**Calculated electron affinity, ionisation energy and band gap for films that contain silicon**

The table lists 7 films that contain silicon together with their electron affinity, ionisation energy and band gap. All values were calculated with revPBE in GPAW. The crystal structures were relaxed beforehand with PBEsol, a different method from the one used for these values.

| crystal | crystal structure | film | electron affinity (eV) | ionisation energy (eV) | band gap (eV) |
|---|---|---|---|---|---|
| Si3GeSn2(100) | Imm2 | 6.2 Å, H-capped | 3.481 | 4.6 | 1.1 |
| Al2SiGeO7(010) | Cm | 11.8 Å | 3.897 | 7.0 | 3.1 |
| Si2GeN4(010) | P2_1/m | 5.9 Å | 4.320 | 6.0 | 1.7 |
| Si2GeSn(11-20) | R3m | 8.2 Å, H-capped | 3.255 | 4.5 | 1.3 |
| SiO2(0001) | P3_221 | 9.1 Å | 4.334 | 8.2 | 3.9 |
| CdSiP2(11-20) | R3m | 3.9 Å | 4.114 | 5.5 | 1.4 |
| SiGeN2O(001) | P2_1 | 9.6 Å | 3.401 | 6.2 | 2.8 |

Most crystals with a higher ionisation energy also have a larger band gap. This is a tendency, not a strict rule. Si3GeSn2(100) and Si2GeSn(11-20) go against this tendency. Si3GeSn2(100) has the higher ionisation energy of the two (4.6 eV and 4.5 eV), but its band gap of 1.1 eV is smaller than that of Si2GeSn(11-20), which is 1.3 eV.